**Table of maximum atomic spin moment and change in volume per atom for point defects in crystals that contain tin**

Below are calculated maximum atomic spin moment and change in volume per atom for 8 point defects in crystals that contain tin. Method: PBEsol, program: VASP 6.6.1.

```json
[
  {"crystal": "Ge2SnN4", "crystal structure": "R3m", "defect": "Ga-doped, cell of 28 atoms", "max. spin moment of an atom (μB)": 0.076, "change in volume (%)": 0.55},
  {"crystal": "MgCdSn2O6", "crystal structure": "R3", "defect": "V-doped, cell of 40 atoms", "max. spin moment of an atom (μB)": 0.841, "change in volume (%)": -1.48},
  {"crystal": "GaCo3SnS2", "crystal structure": "R-3m", "defect": "Pb-doped, cell of 28 atoms", "max. spin moment of an atom (μB)": 0.100, "change in volume (%)": 2.21},
  {"crystal": "SrSnO3", "crystal structure": "R-3", "defect": "In-doped, cell of 30 atoms", "max. spin moment of an atom (μB)": 0.133, "change in volume (%)": 0.65},
  {"crystal": "Si3Ge2SnN8", "crystal structure": "Pm", "defect": "4.17% C", "max. spin moment of an atom (μB)": 0.358, "change in volume (%)": 0.99},
  {"crystal": "Ge3Sn3N8", "crystal structure": "R-3m", "defect": "Cr-doped, cell of 28 atoms", "max. spin moment of an atom (μB)": 1.753, "change in volume (%)": 0.04},
  {"crystal": "Mg2GeSnN4", "crystal structure": "Pc", "defect": "25% Cu", "max. spin moment of an atom (μB)": 0.465, "change in volume (%)": -1.36},
  {"crystal": "SnO2", "crystal structure": "P4_2/mnm", "defect": "Ir-doped, cell of 24 atoms", "max. spin moment of an atom (μB)": 0.634, "change in volume (%)": -1.33}
]
```

Of all the crystals here, V-doped MgCdSn2O6 has the smallest change in volume per atom, -1.48 %, and Pb-doped GaCo3SnS2 the largest, 2.21 %. There is a rough inverse trend. A larger change in volume per atom usually comes with a smaller maximum atomic spin moment. Si3Ge2SnN8 with 4.17% C and Ga-doped Ge2SnN4 go against this. Si3Ge2SnN8 with 4.17% C has the larger change in volume per atom of the two (0.99 % against 0.55 %), yet its maximum atomic spin moment is larger: 0.358 μB against 0.076 μB. Splitting the table: 3 crystals contain oxygen, and their mean change in volume per atom is -0.72 %, against 0.49 % for the remaining ones.